# Crystals that contain iron: formation energy, degree of spin polarisation near the Fermi level and net spin moment per atom

This table holds the formation energy, degree of spin polarisation near the Fermi level and net spin moment per atom of 6 crystals that contain iron. The numbers come from PBE calculations run in VASP 6.6.1.

```
crystal     structure  formation energy (eV/atom)  degree of spin polarisation (%)  net moment per atom (μB)
Fe3SiSn           R3m                      −0.075                              9.7                       1.1
VFe5Ge2Sn2         Cm                      −0.050                             11.8                       0.9
Fe5CoNi4         C2/m                      −0.043                             54.7                       1.7
Fe2CoPd           R3m                       0.084                             65.4                       1.9
Fe2Co7Pt         P3m1                       0.068                             68.0                       1.7
FeNi7           Fm-3m                      −0.034                             75.4                       0.9
```

Fe3SiSn has the lowest formation energy of all entries. Fe2CoPd has the highest formation energy. Compare the degree of spin polarisation near the Fermi level and formation energy columns. Mostly, where the degree of spin polarisation near the Fermi level is higher, the formation energy is higher too. The trend is not strict. For FeNi7 the degree of spin polarisation near the Fermi level is 75.4 %, for Fe2CoPd it is 65.4 %. So FeNi7 has the higher degree of spin polarisation near the Fermi level. But the formation energy of FeNi7 (−0.034 eV/atom) is lower than that of Fe2CoPd (0.084 eV/atom). The mean formation energy is 0.036 eV/atom for the 3 crystals that contain cobalt. It is −0.053 eV/atom for the remaining crystals.